### Calculated distance to the site's neighbours, density of states near the Fermi level, substitution energy and change in volume per atom of point defects in crystals that contain tin

The following table summarises the distance to the site's neighbours, density of states near the Fermi level, substitution energy and change in volume per atom of 11 point defects in crystals that contain tin, each calculated with PBEsol as implemented in GPAW 26.7.0.

```
crystal     crystal structure                                                            defect  mean distance to neighbours (Å)  DOS within 0.4 eV of the Fermi level (states/eV per atom)  substitution energy (eV)  change in volume (%)
Si3Ge5Sn3C               P3m1                                         P-doped, cell of 36 atoms                           2.4305                                                      0.189                       0.5                -0.420
Li5AlAgSn                 R3m                                        Mg-doped, cell of 32 atoms                           3.0391                                                      0.324                       0.2                 1.787
SiSnC2                    R3m                                        Al-doped, cell of 28 atoms                           1.9728                                                      0.125                      -1.6                -1.970
SnC                      R-3m                                        Li-doped, cell of 28 atoms                           2.2453                                                      0.169                      -0.5                -0.380
Si5Sn                    P3m1                                        Al-doped, cell of 36 atoms                           2.5702                                                      0.113                       0.3                 0.270
SiGe3Sn2                 P3m1                                        Ga-doped, cell of 24 atoms                           2.4455                                                      0.149                      -0.1                -1.954
CdSnAs2                  R-3m                                        Zn-doped, cell of 28 atoms                           2.6805                                                      0.503                       0.1                -1.225
Si3Ge2SnC2               Pmm2  P-doped, +3% biaxial strain in the (001) plane, cell of 32 atoms                           2.3486                                                      0.237                      -0.2                -0.598
Si2GeSn                  P3m1                                        Pb-doped, cell of 36 atoms                           2.6157                                                      0.102                       0.7                 0.463
SiGe2Sn                   R3m                                        In-doped, cell of 28 atoms                           2.5730                                                      0.128                       0.3                -0.328
SiSn                     P3m1                                        Bi-doped, cell of 24 atoms                           2.8709                                                      0.229                       0.6                 1.025
```

In most cases, a larger change in volume per atom goes together with a larger distance to the site's neighbours. Li-doped SnC is an exception to this trend: its change in volume per atom is larger than that of Ga-doped SiGe3Sn2 (-0.380 % against -1.954 %), yet its distance to the site's neighbours is smaller (2.2453 Å against 2.4455 Å). The largest distance to the site's neighbours in the table belongs to Mg-doped Li5AlAgSn, with 3.0391 Å, and the smallest distance to the site's neighbours to Al-doped SiSnC2, with 1.9728 Å. Defect energies are for neutral defects, with atoms exchanged with the pure elements.